### Table of mean nearest-neighbour distance and maximum zone-centre phonon frequency without LO shift, crystals of space group Cmmm

7 crystals of space group Cmmm are listed below with their mean nearest-neighbour distance and maximum zone-centre phonon frequency without LO shift. All values were calculated with optB88-vdW in CP2K.

| crystal | mean nearest-neighbour distance (Å) | max. phonon at Γ, no LO shift (cm⁻¹) |
|---|---|---|
| NbW | 2.796 | 226 |
| TiAl2 | 2.729 | 335 |
| HfSi | 2.707 | 313 |
| NbSi | 2.608 | 383 |
| AlWS4 | 2.364 | 431 |
| HfSiO4 | 1.857 | 860 |
| SiGeO4 | 1.824 | 854 |

Range of the maximum zone-centre phonon frequency without LO shift: from 226 cm⁻¹ for NbW to 860 cm⁻¹ for HfSiO4. In most cases, the maximum zone-centre phonon frequency without LO shift is lower where the mean nearest-neighbour distance is larger. TiAl2 runs against this: its mean nearest-neighbour distance is larger than that of HfSi (2.729 Å against 2.707 Å), yet its maximum zone-centre phonon frequency without LO shift is higher (335 cm⁻¹ against 313 cm⁻¹). Of the listed crystals, 4 contain silicon. Their mean maximum zone-centre phonon frequency without LO shift is 602 cm⁻¹, against 331 cm⁻¹ for the remainder.